## Crystals that contain magnesium, band gap on the k-point mesh, volume per atom and net spin moment per atom

Calculated band gap on the k-point mesh, volume per atom and net spin moment per atom for 11 crystals that contain magnesium (PBE+U, VASP). Gaps under 0.1 eV are given as zero.

<table>
<tr><th>crystal</th><th>structure</th><th>gap on the k-point mesh (eV)</th><th>volume per atom (Å³)</th><th>net moment per atom (μB)</th></tr>
<tr><td>MgCo4O5</td><td>P3m1</td><td>1.1</td><td>12.2</td><td>0.000</td></tr>
<tr><td>Mg3CrO4F</td><td>I4/mcm</td><td>1.6</td><td>10.5</td><td>0.000</td></tr>
<tr><td>CaMgFe4O8</td><td>Pmn2_1</td><td>2.4</td><td>11.9</td><td>0.000</td></tr>
<tr><td>MgVF5</td><td>C2/c</td><td>2.4</td><td>12.9</td><td>0.286</td></tr>
<tr><td>MgCo3Sn4O12</td><td>Im-3</td><td>0.8</td><td>11.8</td><td>0.150</td></tr>
<tr><td>MgNi2F8</td><td>I422</td><td>1.5</td><td>11.6</td><td>0.182</td></tr>
<tr><td>Eu2MgCdP3</td><td>C2/m</td><td>0.0</td><td>23.9</td><td>2.000</td></tr>
<tr><td>GdMg16Al12</td><td>R3m</td><td>0.0</td><td>20.3</td><td>0.251</td></tr>
<tr><td>Mg2VGaO5</td><td>Cc</td><td>1.0</td><td>11.1</td><td>0.222</td></tr>
<tr><td>Mg4V6WO16</td><td>I-43m</td><td>1.4</td><td>15.4</td><td>0.444</td></tr>
<tr><td>MgMn3Zn4O8</td><td>Cm</td><td>0.3</td><td>13.0</td><td>0.312</td></tr>
</table>

Mean net spin moment per atom: 0.161 μB for the 7 crystals that contain oxygen, 0.680 μB for the rest. Where the net spin moment per atom is larger, the volume per atom tends to be larger as well.

Against the trend, Mg2VGaO5 has a volume per atom of 11.1 Å³, smaller than the 12.2 Å³ of MgCo4O5, even though its net spin moment per atom of 0.222 μB is larger than the 0.000 μB of MgCo4O5. The same happens with MgNi2F8 against CaMgFe4O8. MgNi2F8 shows the larger net spin moment per atom, 0.182 μB to 0.000 μB, while its volume per atom of 11.6 Å³ is smaller than the 11.9 Å³ of CaMgFe4O8.